## Calculated minimum direct gap and ionisation energy for films that contain tin

Calculations with SCAN in VASP supplied the minimum direct gap and ionisation energy for the 14 films that contain tin listed here. The geometries were not optimised in these calculations but taken from an earlier relaxation with PBEsol.

| crystal | crystal structure | film | minimum direct gap (eV) | ionisation energy (eV) |
|---|---|---|---|---|
| SnTe(001) | rock salt | 15.7 Å | 0.201 | 4.04 |
| Cu2SnS3(010) | Cc | 11.4 Å | 0.237 | 5.09 |
| Sn2Pb3Te3Se2(010) | Imm2 | 12.5 Å | 0.648 | 4.17 |
| Si3Sn(010) | Fmm2 | 19.2 Å, H-capped | 0.747 | 4.45 |
| GeSn2Te2Se(11-20) | P3m1 | 8.5 Å | 0.768 | 4.68 |
| PtSnS4(110) | Imma | 10.2 Å | 0.835 | 6.06 |
| Sn3Se2O4(001) | – | 8 Å, Se at the surface | 0.901 | 6.19 |
| SnSe(110) | rock salt | 8.4 Å | 0.909 | 4.65 |
| Cd2SnO4(010) | – | 10 Å, Cd at the surface | 1.057 | 6.16 |
| SiGeSn2O8(010) | Cmm2 | 9.6 Å | 1.151 | 7.47 |
| SrSnS2(110) | – | 8 Å, Sn at the surface | 1.312 | 5.40 |
| GeSnN2(010) | Ima2 | 3.8 Å | 1.332 | 5.18 |
| SnO2(0001) | P3_221 | 10.4 Å | 2.144 | 7.68 |
| GeSnO4(010) | P2_1/c | 9.3 Å | 2.221 | 8.55 |

Read row by row, the table suggests that the ionisation energy mostly follows the minimum direct gap upward. The tendency does not hold everywhere. For GeSnN2(010), the minimum direct gap is 1.332 eV, above the 0.901 eV of Sn3Se2O4(001), but the ionisation energy of GeSnN2(010), 5.18 eV, is lower than that of Sn3Se2O4(001), 6.19 eV.

The spread in minimum direct gap is bounded by SnTe(001), at 0.201 eV, and GeSnO4(010), at 2.221 eV. For the 5 members of the table that contain oxygen, the mean minimum direct gap comes to 1.495 eV. The other crystals reach a mean of 0.777 eV.